# A table of crystals of space group P4mm with their lattice parameter a and density

Here are 8 crystals of space group P4mm together with their lattice parameter a and density. These values are calculated, not measured: the method is PET-MAD-S 1.6+D3(BJ), and the program is UPET. The mean atomic mass is not a result of the calculations. It follows directly from the chemical formula.

```
crystal    mean atomic mass (u)  a (Å)  density (g/cm³)
Ba2SnPbF8                    63   4.41             6.07
Sr2H2BrCl                    49   4.11             3.97
Ba2TiSnO6                    54   5.71             6.65
K2TaNbO6                     45   3.97             5.83
Ca2SnPbF8                    47   4.26             5.17
ZrTiPb2O6                    65   5.64             7.96
MgSn5O6                      59   3.81             5.59
Sr2SnPbF8                    54   4.34             5.72
```

Reading down the lattice parameter a column, Ba2TiSnO6 has the largest value at 5.71 Å, and MgSn5O6 has the smallest at 3.81 Å. There is a clear tendency here: where the lattice parameter a is larger, the density is usually higher too.

Compare Sr2H2BrCl and MgSn5O6. Sr2H2BrCl has the larger lattice parameter a, 4.11 Å against 3.81 Å. But its density, 3.97 g/cm³, is lower than the 5.59 g/cm³ of MgSn5O6. Now follow one element down its group in the periodic table: Ca2SnPbF8 4.26 Å, Sr2SnPbF8 4.34 Å, Ba2SnPbF8 4.41 Å. The lattice parameter a rises at each step.